# Crystals of space group R3m: minimum direct gaps

GPAW was used with rSCAN to calculate minimum direct gaps. The calculations cover 8 crystals of space group R3m. The table below gives the results. Before these calculations, the structures had been relaxed with r2SCAN+D3(BJ). The chemical formula alone gives the mean atomic mass. It is listed for reference, not as a calculated result.

| crystal | minimum direct gap (eV) | mean atomic mass (u) |
|---|---|---|
| GaSe | 1.439 | 74.35 |
| MoTeS | 1.484 | 85.20 |
| MoS2 | 1.772 | 53.36 |
| Ga2SeS | 1.735 | 62.62 |
| Ga2TeSe | 0.881 | 86.50 |
| GaTe | 1.086 | 98.66 |
| In2TeSe | 0.527 | 109.05 |
| Al2TeSe | 1.788 | 65.13 |

The data show an inverse tendency. A larger minimum direct gap generally comes with a lower mean atomic mass. MoTeS and GaSe are an example of an exception. Although the minimum direct gap of MoTeS is larger, at 1.484 eV against 1.439 eV, its mean atomic mass is higher, at 85.20 u against 74.35 u.